For 9 point defects in crystals that contain sulfur, the change in volume per atom and distance to the site's neighbours were calculated with PBEsol in VASP. The results are given in the following table.

| crystal | crystal structure | defect | change in volume (%) | mean distance to neighbours (Å) |
|---|---|---|---|---|
| SnS2 | I4_1/amd | Rh-doped, cell of 24 atoms | −2.080 | 2.357 |
| Zn6TeSeS4 | P3m1 | 16.7% Al | 1.362 | 2.369 |
| ZnHgSeS | R3m | 25% Ag | 1.269 | 2.515 |
| NbPbS2 | P6_3/mmc | 6.25% Se | 1.062 | 2.573 |
| Cd3TeSeS | P3m1 | Sb-doped, −1.5% biaxial strain in the (0001) plane, cell of 24 atoms | 0.469 | 2.738 |
| HgS | zinc blende | 3.7% Pb | 1.157 | 2.755 |
| Cd2SeS | P4/mmm | 12.5% As | 0.731 | 2.801 |
| Zn3HgTe2S2 | P3m1 | 12.5% Cl | 3.030 | 2.810 |
| Sn4PbTe4S | I4/mmm | 25% Sb | −0.199 | 3.104 |

The largest distance to the site's neighbours in the table belongs to Sn4PbTe4S with 25% Sb (3.104 Å). The smallest belongs to Rh-doped SnS2 (2.357 Å). Within this set of crystals, the distance to the site's neighbours shows no evident dependence on the change in volume per atom.